Here we turn to 8 crystals that contain indium, whose mean nearest-neighbour distance, minimum direct gap, density and formation energy were calculated with PBE. All calculations were made in Quantum ESPRESSO 7.5, and the table below sets out the results.

| crystal | structure | mean nearest-neighbour distance (Å) | minimum direct gap (eV) | density (g/cm³) | formation energy (eV/atom) |
|---|---|---|---|---|---|
| ScInO3 | P3m1 | 2.13 | 2.1 | 5.7 | -2.4231 |
| ScInO3 | R-3c | 2.07 | 2.0 | 5.5 | -2.4186 |
| LaIn3B4O12 | R32 | 1.55 | 3.5 | 5.0 | -2.2966 |
| Sc3InN4 | Pmmm | 2.26 | 0.8 | 5.3 | -1.3346 |
| YAlInN3 | Imm2 | 2.19 | 1.2 | 6.2 | -0.6967 |
| Al2In5As3P4 | R3m | 2.54 | 0.2 | 4.5 | -0.2941 |
| Ga2InB3N6 | P3m1 | 1.71 | 0.5 | 5.5 | -0.1672 |
| Al4GaInSb6 | P3m1 | 2.70 | 0.2 | 4.6 | -0.1514 |

Crystals with a larger mean nearest-neighbour distance tend to have a smaller minimum direct gap, though the rule is not without exceptions. Compare ScInO3 (P3m1) with Ga2InB3N6. The mean nearest-neighbour distance is 2.13 Å for ScInO3 (P3m1) and 1.71 Å for Ga2InB3N6, so that of ScInO3 (P3m1) is larger. Even so, the minimum direct gap of ScInO3 (P3m1), 2.1 eV, is larger than that of Ga2InB3N6, 0.5 eV.